Calculated defect formation energy and maximum gap near the Fermi level of point defects in crystals that contain magnesium

The defect formation energy and maximum gap near the Fermi level shown here for 16 point defects in crystals that contain magnesium were not measured but calculated, with PBEsol as implemented in Quantum ESPRESSO.

| crystal | crystal structure | defect | defect formation energy (eV) | max. gap near the Fermi level (eV) |
|---|---|---|---|---|
| MgZn3S4 | P3m1 | S vacancy (site 1 of 4), +1% biaxial strain in the (0001) plane, cell of 31 atoms | 3.805 | 1.62 |
| MgS | P6_3mc | S vacancy (site 2 of 2), cell of 31 atoms | 4.241 | 1.62 |
| Mg3FeF8 | Cmmm | F vacancy (site 2 of 3), cell of 23 atoms | 6.630 | 1.54 |
| CaMg2I6 | – | Mg vacancy, sheet, cell of 26 atoms | 4.615 | 1.80 |
| MgGeO3 | C2/m | O vacancy (next to 3 Ge and 1 Mg), cell of 29 atoms | 4.294 | 2.65 |
| MgSiO3 | C2/m | Mg-on-Si antisite, cell of 30 atoms | 4.215 | 3.99 |
| Mg2SiSnN4 | I-4 | Sn vacancy, cell of 31 atoms | 7.651 | 0.90 |
| Mg4TeSe3 | Cm | Mg vacancy (site 2 of 4), cell of 31 atoms | 3.841 | 0.96 |
| SrMg2CS | P3m1 | S interstitial, cell of 31 atoms | -0.396 | 0.97 |
| LiMgN | Pnma | Mg-on-Li antisite, cell of 24 atoms | 1.720 | 2.20 |
| Mg6ZnCdO8 | P2/m | Mg vacancy (site 4 of 4), cell of 31 atoms | 8.348 | 2.62 |
| Mg2ZnCdO4 | R-3m | Zn vacancy, cell of 31 atoms | 5.349 | 1.72 |
| Mg6ZnO7 | C2/m | Zn-on-Mg antisite (site 2 of 3), cell of 42 atoms | 2.800 | 3.49 |
| MgZnCd2O4 | P3m1 | O vacancy (next to 1 Cd and 3 Mg), cell of 31 atoms | 4.349 | 0.75 |
| MgIr2O4 | spinel | O vacancy, cell of 27 atoms | 2.704 | 0.56 |
| Mg2TiGeO6 | R3 | Ti-on-Mg antisite (site 1 of 2), cell of 40 atoms | 0.911 | 3.06 |

The maximum gap near the Fermi level was largest for the Mg-on-Si antisite in MgSiO3, at 3.99 eV, and smallest for the O vacancy in MgIr2O4, at 0.56 eV. The defect formation energy did not follow the maximum gap near the Fermi level in any recognizable way among these crystals.

A similar maximum gap near the Fermi level did not imply a similar defect formation energy: the O vacancy in MgGeO3 and the Mg vacancy in Mg6ZnCdO8, with 2.65 eV and 2.62 eV, had a defect formation energy of 4.294 eV and 8.348 eV respectively. Separating the 8 crystals that contain oxygen from the others gave a mean maximum gap near the Fermi level of 2.35 eV for the former and 1.45 eV for the latter.

The defects carried no charge, and their energies were referenced to the pure elements as the source and sink of atoms.